### A comparison of lattice parameter a and density for crystals with the wurtzite structure

The 14 crystals with the wurtzite structure in the table below are compared by their lattice parameter a and density, which were computed with SevenNet 0.13.0 at the SevenNet-0 level.

```
crystal  a (Å)  density (g/cm³)
NbN      3.176              6.6
CuO      3.177              5.7
GaN      3.217              5.9
GeC      3.247              5.8
MnO      3.467              4.2
GaP      3.890              4.0
MnS      3.996              3.2
GaAs     4.056              5.0
SiSn     4.274              4.4
CuI      4.276              5.7
HgSe     4.435              7.5
SiPb     4.479              6.2
CdTe     4.686              5.5
PbS      5.074              5.9
```

There is no clear link between the density and the lattice parameter a in the data collected here.